## Computed surface energy, minimum direct gap and mean nearest-neighbour distance for a set of films with (001) faces that contain arsenic

Here we compare 6 films with (001) faces that contain arsenic in terms of their surface energy, minimum direct gap and mean nearest-neighbour distance. The values were computed with PBE, using GPAW.

```json
[
  {"crystal": "InAs(001)", "crystal structure": "Pa-3", "film": "3.8 Å", "surface energy (J/m²)": 0.23, "minimum direct gap (eV)": 1.83, "mean nearest-neighbour distance (Å)": 2.62},
  {"crystal": "Na3AsS4(001)", "crystal structure": "P-42_1c", "film": "10.8 Å", "surface energy (J/m²)": 0.25, "minimum direct gap (eV)": 1.82, "mean nearest-neighbour distance (Å)": 2.46},
  {"crystal": "In2AsP(001)", "crystal structure": "P2_13", "film": "3.7 Å", "surface energy (J/m²)": 0.25, "minimum direct gap (eV)": 1.95, "mean nearest-neighbour distance (Å)": 2.55},
  {"crystal": "NaMgAs(001)", "crystal structure": "P4/nmm", "film": "14.4 Å", "surface energy (J/m²)": 0.26, "minimum direct gap (eV)": 1.00, "mean nearest-neighbour distance (Å)": 2.85},
  {"crystal": "CdAs(001)", "crystal structure": "Pbca", "film": "8.2 Å", "surface energy (J/m²)": 0.33, "minimum direct gap (eV)": 0.71, "mean nearest-neighbour distance (Å)": 2.57},
  {"crystal": "GaAs(001)", "crystal structure": "Pa-3", "film": "10.6 Å", "surface energy (J/m²)": 0.40, "minimum direct gap (eV)": 0.55, "mean nearest-neighbour distance (Å)": 2.45}
]
```

On the whole, the surface energy is lower in crystals whose minimum direct gap is larger, although not in every case. A counterexample is provided by In2AsP(001) and InAs(001). With a minimum direct gap of 1.95 eV, In2AsP(001) lies above InAs(001) at 1.83 eV, but its surface energy, at 0.25 J/m², is higher than the 0.23 J/m² found for InAs(001). In this set, no crystal exceeds GaAs(001) in surface energy (0.40 J/m²), and none falls below InAs(001) (0.23 J/m²).